Listed below are formation energy and band gap of 10 crystals of space group P3m1 that contain oxygen. All values were calculated with PBEsol using GPAW 26.7.0.

```
crystal     formation energy (eV/atom)  band gap (eV)
ZrSi3O8                          -2.83            4.7
HfSi3O8                          -2.81            4.6
TiSi3O8                          -2.79            4.3
Hf3SnO8                          -2.69            3.9
MgZn2SnO4                        -1.58            0.0
MgZn8CdO10                       -1.52            0.3
ReWTeO9                          -1.52            0.0
MgZn2Cd3O6                       -1.39            0.0
MgCo2O3                          -1.26            0.0
Nb2Mo2CO3                        -1.06            0.0
```

In the series TiSi3O8 4.3 eV, ZrSi3O8 4.7 eV, HfSi3O8 4.6 eV, one element moves down its group, and the band gap does not change in one direction. As a rule, though not in every case, the crystals with a larger band gap have a lower formation energy. The tendency fails for MgZn8CdO10 and MgZn2SnO4: band gap 0.3 eV against 0.0 eV, formation energy -1.52 eV/atom against -1.58 eV/atom. The crystal with the larger band gap, MgZn8CdO10, has the higher formation energy.